The minimum direct gap, shear modulus and elastic constant C11 of crystals that contain oxygen

Here are the minimum direct gap, shear modulus and elastic constant C11 I calculated for 6 crystals that contain oxygen, using PBE+U as implemented in SIESTA.

```
crystal                    minimum direct gap (eV)  shear modulus (GPa)  C11 (GPa)
MgTiO3 (cubic perovskite)                      2.2                88.26      332.6
Cu2O (Pn-3m)                                   0.6                 2.81      103.4
CdCO3 (R-3c)                                   3.7                34.28      184.2
CuPb2BrO2 (R-3m)                               2.1                10.23       70.3
TiSiO4 (F-43m)                                 4.3                24.21      127.5
HfTiPb2O6 (Fm-3m)                              2.5                78.98      289.9
```

The shear modulus follows the elastic constant C11 fairly well, in the sense that crystals whose elastic constant C11 is higher mostly have a higher shear modulus too. Not every pair fits, though. Cu2O has an elastic constant C11 of 103.4 GPa and CuPb2BrO2 one of 70.3 GPa, so Cu2O is the one with the higher elastic constant C11, and still its shear modulus of 2.81 GPa is lower than the 10.23 GPa of CuPb2BrO2.

Averaged over the 3 crystals that contain titanium, the shear modulus is 63.82 GPa, compared with 15.77 GPa for the rest. The highest shear modulus belongs to MgTiO3 and the lowest shear modulus belongs to Cu2O, with values of 88.26 GPa and 2.81 GPa.